## Computed maximum shift of a host atom, defect formation energy and outward shift of the neighbours for a set of nitrogen vacancies in crystals that contain nitrogen

For 16 nitrogen vacancies in crystals that contain nitrogen, the maximum shift of a host atom, defect formation energy and outward shift of the neighbours were calculated with PBE in VASP. The values are given below.

<table>
<tr><th>crystal</th><th>crystal structure</th><th>defect</th><th>max. shift of a host atom (Å)</th><th>defect formation energy (eV)</th><th>mean outward shift of neighbours (Å)</th></tr>
<tr><td>ZrTi2N3</td><td>P-3m1</td><td>N vacancy (next to 6 Ti), cell of 23 atoms</td><td>0.1</td><td>2.62</td><td>0.074</td></tr>
<tr><td>TaWCN</td><td>Pmm2</td><td>N vacancy, cell of 31 atoms</td><td>0.0</td><td>3.86</td><td>0.008</td></tr>
<tr><td>Si3Ge3N8</td><td>Pm</td><td>N vacancy (site 6 of 8), cell of 27 atoms</td><td>0.8</td><td>2.93</td><td>0.138</td></tr>
<tr><td>Al4GaInN6</td><td>Cm</td><td>N vacancy (site 5 of 6), cell of 35 atoms</td><td>0.3</td><td>2.94</td><td>-0.066</td></tr>
<tr><td>GaAlN2</td><td>R-3m</td><td>N vacancy, cell of 27 atoms</td><td>0.1</td><td>3.75</td><td>0.004</td></tr>
<tr><td>Si4GeSnN8</td><td>Pm</td><td>N vacancy (site 3 of 8), cell of 27 atoms</td><td>0.5</td><td>2.63</td><td>0.035</td></tr>
<tr><td>HfWN2</td><td>P-6m2</td><td>N vacancy (next to 2 Hf and 3 W), cell of 31 atoms</td><td>0.1</td><td>1.39</td><td>0.041</td></tr>
<tr><td>TaNbN2</td><td>Pm</td><td>N vacancy (next to 5 Ta), cell of 23 atoms</td><td>0.1</td><td>3.29</td><td>-0.009</td></tr>
<tr><td>Al2GaN3</td><td>Cm</td><td>N vacancy (site 6 of 6), cell of 23 atoms</td><td>0.1</td><td>5.04</td><td>-0.032</td></tr>
<tr><td>Hf2TiCN2</td><td>P3m1</td><td>N vacancy (site 1 of 4), cell of 35 atoms</td><td>0.2</td><td>2.87</td><td>0.101</td></tr>
<tr><td>Sc2AlGaN4</td><td>R3m</td><td>N vacancy (next to 3 Al and 3 Ga), cell of 31 atoms</td><td>0.2</td><td>2.20</td><td>0.060</td></tr>
<tr><td>La3Sc2InN6</td><td>P3m1</td><td>N vacancy (site 1 of 6), cell of 35 atoms</td><td>0.3</td><td>0.89</td><td>0.186</td></tr>
<tr><td>Si2GeN4</td><td>P1</td><td>N vacancy (site 6 of 16), cell of 27 atoms</td><td>0.2</td><td>5.33</td><td>-0.045</td></tr>
<tr><td>ZrHfN2</td><td>P4/mmm</td><td>N vacancy (next to 4 Hf and 2 Zr), cell of 31 atoms</td><td>0.0</td><td>3.15</td><td>0.011</td></tr>
<tr><td>Al2Ga3InP3N3</td><td>P31m</td><td>N vacancy, cell of 35 atoms</td><td>0.6</td><td>2.18</td><td>0.013</td></tr>
<tr><td>TiMoN</td><td>P31m</td><td>N vacancy (site 1 of 2), cell of 26 atoms</td><td>0.0</td><td>2.93</td><td>0.016</td></tr>
</table>

A higher defect formation energy tends to go with a smaller outward shift of the neighbours, though not in every case. An exception is the N vacancy in Si3Ge3N8: its defect formation energy is higher than that of the N vacancy in Al2Ga3InP3N3 (2.93 eV against 2.18 eV), yet its outward shift of the neighbours is larger (0.138 Å against 0.013 Å). A clear difference in the outward shift of the neighbours (0.138 Å against -0.066 Å) is found between the N vacancy in Si3Ge3N8 and the N vacancy in Al4GaInN6, despite almost equal defect formation energies (2.93 eV against 2.94 eV). All defects were taken as neutral. Their energies refer to atoms exchanged with the pure elements.